Band gap and formation energy in a set of crystals of space group Amm2

The table lists 12 crystals of space group Amm2 with their band gap and formation energy, calculated with LDA in Quantum ESPRESSO 7.5. The formula alone fixes the mean atomic mass, so this column is not a calculated result.

| crystal | mean atomic mass (u) | band gap (eV) | formation energy (eV/atom) |
|---|---|---|---|
| In4AsP3 | 78.4 | 0.26 | -0.2069 |
| BaSrSi12 | 40.1 | 0.00 | -0.1646 |
| Pd2Pt4Ge3 | 134.6 | 0.00 | -0.4515 |
| Al4GaIn3As8 | 70.1 | 0.74 | -0.3373 |
| YCuS2O8 | 28.7 | 2.15 | -2.0488 |
| TiTa2CN2 | 75.0 | 0.00 | -1.1633 |
| VInPb2O6 | 67.6 | 2.13 | -1.9676 |
| Al4AsP3 | 34.5 | 1.16 | -0.5651 |
| Ga5In3As8 | 80.8 | 0.00 | -0.2545 |
| CaHfPt2 | 152.2 | 0.00 | -0.9143 |
| Mg2HfPbO6 | 53.0 | 0.95 | -2.2979 |
| Ga4AsP3 | 55.8 | 1.19 | -0.3800 |

Replacing one element by the next one down its group does not shift the band gap the same way each time: Al4AsP3 1.16 eV, Ga4AsP3 1.19 eV, In4AsP3 0.26 eV. The mean atomic mass and the band gap tend to move in opposite directions: a higher mean atomic mass usually means a smaller band gap. For Al4GaIn3As8 and BaSrSi12, the mean atomic mass is 70.1 u and 40.1 u, and the band gap is 0.74 eV and 0.00 eV. Here the crystal with the higher mean atomic mass has the larger band gap, against the tendency. Not all of these crystals have been made, and calculations like these cannot show whether they can be.